Computed ionisation energy and band gap across sheets that contain zirconium

This table summarizes ionisation energy and band gap of 6 sheets that contain zirconium, as computed at the LDA level with PySCF 2.15.1. Before the present calculations, each structure was relaxed with PBE+D3(BJ).

```
crystal	form	ionisation energy (eV)	band gap (eV)
ZrNCl	2 layers	6.99	1.740
ZrBrN	turned 180°, Br over Br	6.51	1.461
ZrS2	turned 180°, S over S	6.73	0.808
ZrSeS	parallel, S over Zr	5.95	0.359
ZrHfSe4	single layer	5.73	0.329
ZrSe2	2 layers	5.69	0.168
```

The largest band gap in the table belongs to ZrNCl (1.740 eV), the smallest to ZrSe2 (0.168 eV). Crystals with a higher ionisation energy tend to have a larger band gap as well. For ZrS2 and ZrBrN, the trend is reversed: 6.73 eV against 6.51 eV in ionisation energy, but 0.808 eV against 1.461 eV in band gap, so the band gap of ZrS2 is smaller. The 3 crystals that contain selenium have a mean band gap of 0.285 eV, the others 1.336 eV.